Calculated elastic constant C11, Poisson's ratio, longitudinal speed of sound and effective electron mass of crystals of space group R-3m

For 16 crystals of space group R-3m, we worked out the elastic constant C11, Poisson's ratio, longitudinal speed of sound and effective electron mass. The method was PBEsol, and the program was VASP. The table shows the values.

```
crystal      C11 (GPa)  Poisson's ratio  longitudinal speed of sound (km/s)  electron mass (mₑ)
HfSi5N8            559            0.212                                 9.7                 0.4
ZnGeN2             444            0.295                                 7.0                 0.4
Al4C3              330            0.220                                10.3                 0.3
AlCuO2             302            0.304                                 7.6                 0.7
LiInO2             240            0.300                                 5.3                 0.3
NaLaO2             180            0.282                                 4.8                 0.5
KLuF4              116            0.274                                 4.4                 0.5
RbLuF4             104            0.289                                 4.1                 0.5
MgPbSe2             94            0.279                                 3.9                 0.2
CaPbSe2             88            0.260                                 3.9                 0.2
SrPbSe2             83            0.263                                 3.7                 0.2
Cs2Cd2Br3F3         72            0.293                                 3.6                 0.2
Sr2PBr              68            0.243                                 4.0                 0.4
KYTe2               59            0.247                                 3.4                 0.5
CsNaI2O8            27            0.311                                 2.4                 0.6
KNaI2               23            0.283                                 2.6                 0.3
```

In most cases, a higher longitudinal speed of sound goes with a higher elastic constant C11. There may be exceptions. Sr2PBr does not fit the trend when compared with SrPbSe2. It has the higher longitudinal speed of sound of the two (4.0 km/s and 3.7 km/s). However, its elastic constant C11 is lower (68 GPa and 83 GPa).

We can follow one element down its group: MgPbSe2 94 GPa, CaPbSe2 88 GPa, SrPbSe2 83 GPa. The elastic constant C11 drops from each crystal to the next. In the table, the elastic constant C11 ranges from 23 GPa for KNaI2 to 559 GPa for HfSi5N8. So HfSi5N8 has the highest elastic constant C11 and KNaI2 the lowest elastic constant C11.